# Calculated elastic constant C44, elastic constant C12, density and lattice parameter a of crystals with the Heusler structure

Below are 14 crystals with the Heusler structure with their elastic constant C44, elastic constant C12, density and lattice parameter a. All values are calculated, with PET-OMAD-S in UPET.

```
crystal,C44 (GPa),C12 (GPa),density (g/cm³),a (Å)
MgInSn2,11,53,6.3,7.35
YAlAg2,20,78,7.2,6.74
ScInAg2,62,86,8.4,6.68
LiLuCu2,7,65,7.9,6.39
LiPd2Pb,38,107,10.9,6.39
LiMg2Pt,54,60,6.5,6.36
Al2AgPd,62,123,7.5,6.20
TiAlPd2,68,147,8.1,6.18
MgZnPd2,74,130,8.7,6.14
LiGa2Pt,66,110,10.1,6.08
TaCuRu2,126,219,13.3,6.06
LiAl2Pd,90,92,5.0,6.05
TaGaNi2,72,192,11.9,5.91
Ga2CoRu,98,152,10.0,5.84
```

Crystals with a higher density mostly have a higher elastic constant C12 as well. One deviation concerns LiPd2Pb and TiAlPd2: with 10.9 g/cm³ against 8.1 g/cm³, LiPd2Pb has the higher density, yet its elastic constant C12, 107 GPa, is lower than the 147 GPa of TiAlPd2. Of the crystals listed, TaCuRu2 has the highest density (13.3 g/cm³) and LiAl2Pd the lowest density (5.0 g/cm³).